## Crystals of three elements, calculated effective hole mass, bulk modulus and effective electron mass

For 14 crystals of three elements, the table gives the effective hole mass, bulk modulus and effective electron mass, as calculated with PW91 in SIESTA 5.4.2.

```
crystal	hole mass (mₑ)	bulk modulus (GPa)	electron mass (mₑ)
ScAlO3 (R3c)	1.1	179.5	3.4
ScH2F (P4/mmm)	0.7	57.2	1.0
HfNiSi (half-Heusler)	0.7	158.8	0.6
KAgCl2 (P-3m1)	1.6	28.9	0.4
ScInO3 (R3c)	1.7	159.9	0.4
Na3BrCl2 (P-6m2)	1.1	24.5	0.4
Na3LiI4 (P-43m)	1.4	11.4	0.4
NaLiS (half-Heusler)	0.9	33.0	0.3
ZrGeO4 (Cmmm)	1.7	195.3	0.3
Si2SnC3 (P3m1)	0.5	168.1	0.3
AlInO3 (R-3c)	2.1	182.3	0.3
CaGa2Se4 (I-4)	1.9	26.9	0.2
YGaN2 (P-4m2)	1.5	122.4	0.2
LiBiTe2 (R-3m)	0.8	31.7	0.2
```

The bulk modulus does not follow the effective hole mass in any clear way. Average bulk modulus of the 4 crystals that contain oxygen: 179.2 GPa. Of the others: 66.3 GPa. Range of the bulk modulus: from 11.4 GPa for Na3LiI4 to 195.3 GPa for ZrGeO4.